Let's look at 8 crystals of space group I4_1md that contain oxygen. We use VASP with PBEsol to calculate their formation energy and band gap, and the table sums them up.

| crystal | formation energy (eV/atom) | band gap (eV) |
|---|---|---|
| HfSiO4 | -3.069 | 3.26 |
| ZrSiO4 | -2.989 | 2.93 |
| TiSiO4 | -2.907 | 1.53 |
| LuAgSeO | -1.502 | 0.60 |
| TiVO4 | -2.789 | 0.00 |
| TaWO4 | -2.338 | 0.00 |
| IrSnO4 | -1.263 | 0.00 |
| V2SO2 | -1.578 | 0.00 |

When the band gap goes up, the formation energy mostly goes down. One exception shows up with LuAgSeO and TiVO4: LuAgSeO has the larger band gap (0.60 eV against 0.00 eV), and still its formation energy is higher, -1.502 eV/atom against -2.789 eV/atom. Of all these crystals, HfSiO4 shows the lowest formation energy at -3.069 eV/atom, while IrSnO4 reaches -1.263 eV/atom, the highest formation energy here.